Calculations with MACE-MPA-0 in MACE 0.3.16 provided the minimum optical phonon frequency and Debye temperature of 18 crystals of space group C2/m that contain platinum, which are presented in the following table. The column for mean atomic mass is derived from the chemical formulae rather than from the calculations.

| crystal | min. optical phonon at Γ (cm⁻¹) | elastic Debye temperature (K) | mean atomic mass (u) |
|---|---|---|---|
| Co3Pt2 | 119.04 | 375.7 | 113.39 |
| Fe3Ni2Pt | 118.05 | 376.9 | 80.00 |
| Co2NiPt | 108.59 | 410.8 | 92.91 |
| FeNi2Pt | 108.35 | 366.4 | 92.08 |
| CoNi2Pt | 108.05 | 405.2 | 92.85 |
| Fe2PdPt | 99.86 | 337.0 | 103.30 |
| Co2PdPt | 97.55 | 374.8 | 104.84 |
| CoPt2Rh | 96.80 | 348.4 | 138.00 |
| NiCu2Pt | 96.36 | 331.6 | 95.22 |
| NiPtRu2 | 90.81 | 412.5 | 113.98 |
| FeCoPt | 82.81 | 339.2 | 103.29 |
| Co4NiPt2 | 80.28 | 386.5 | 97.80 |
| CoPt | 77.02 | 328.4 | 127.01 |
| Pt2W3Si4 | 76.12 | 335.3 | 117.11 |
| HgPd2Pt | 74.00 | 217.2 | 152.13 |
| Al3CoNiPt | 71.07 | 352.2 | 65.61 |
| Pt4SiGe | -28.42 | 199.8 | 146.84 |
| HfPtSn2Se8 | -29.85 | 160.6 | 103.56 |

The data suggest a general tendency: where the Debye temperature is higher, the minimum optical phonon frequency is usually higher too. One departure from the trend concerns NiPtRu2 and FeNi2Pt. With 412.5 K against 366.4 K, NiPtRu2 has the higher Debye temperature, but its minimum optical phonon frequency (90.81 cm⁻¹) is lower than that of FeNi2Pt (108.35 cm⁻¹). Among the crystals in the table, NiPtRu2 has the highest Debye temperature, at 412.5 K, and HfPtSn2Se8 has the lowest Debye temperature, at 160.6 K.

A negative frequency in the phonon table should be read as an imaginary frequency. It signifies that the structure is unstable in this form.